The table lists distance to the site's neighbours, density of states near the Fermi level and change in volume per atom for 15 point defects in crystals that contain copper. We compute all values with PBE in the unnamed plane-wave code.

```
crystal     crystal structure                                                               defect  mean distance to neighbours (Å)  DOS within 0.4 eV of the Fermi level (states/eV per atom)  change in volume (%)
AlCu                  WC type                                           Pb-doped, cell of 36 atoms                           2.9158                                                       0.34                  5.29
Cu3PtSn4                 P2/m                                                             16.7% Zn                           2.7635                                                       0.39                  1.87
Sr2Cu6P5               I4/mmm                                                               10% As                           2.5260                                                       0.23                  1.41
Al4CuIr                  R-3m                                           Ag-doped, cell of 24 atoms                           2.6633                                                       0.38                  1.31
Al4Cu15                P4/mmm                                                             3.33% Li                           2.6225                                                       0.31                  0.22
SrCu4As2                 R-3m                                                              7.14% S                           2.4626                                                       0.22                  0.14
Cu2Sb                  P4/nmm  Ag-doped, −1.5% biaxial strain in the (001) plane, cell of 24 atoms                           2.7830                                                       0.31                  1.47
Al8CoCuRu2             P4/mmm                                           Fe-doped, cell of 48 atoms                           2.5001                                                       0.42                 -0.80
CuPdSi2Ge2                R3m                                           Sb-doped, cell of 24 atoms                           2.8912                                                       0.38                  3.24
CuO                  P4_2/mmc                                            N-doped, cell of 32 atoms                           1.9137                                                       0.55                 -0.38
Cu2AuSn3                   Cm                                                             16.7% Pb                           2.8562                                                       0.38                  1.69
BaZnCuAs2               I-4m2                                                             11.1% Ni                           2.3590                                                       0.42                 -0.64
Zn2NiCu                  Pmmm  Fe-doped, −2.4% biaxial strain in the (010) plane, cell of 32 atoms                           2.5997                                                       0.41                  0.55
Ba2YCu3O8              P4/mmm                                           Cs-doped, cell of 28 atoms                           2.8587                                                       0.60                  1.11
Al2CuAg                  P2/m                      25% Ge, +2.4% biaxial strain in the (001) plane                           2.8301                                                       0.34                  1.43
```

We see a general tendency for a larger distance to the site's neighbours to go with a larger change in volume per atom. Cs-doped Ba2YCu3O8 and Cu3PtSn4 with 16.7% Zn do not fit the tendency. With the larger distance to the site's neighbours (2.8587 Å against 2.7635 Å), Cs-doped Ba2YCu3O8 still has the smaller change in volume per atom (1.11 % against 1.87 %). The comparison of Al4Cu15 with 3.33% Li with Sr2Cu6P5 with 10% As yields a further exception. Here Al4Cu15 with 3.33% Li shows the larger distance to the site's neighbours, 2.6225 Å against 2.5260 Å for Sr2Cu6P5 with 10% As, and still its change in volume per atom is smaller, namely 0.22 % rather than 1.41 %. For the change in volume per atom, Pb-doped AlCu leads the table with 5.29 %, and Fe-doped Al8CoCuRu2 comes last with -0.80 %.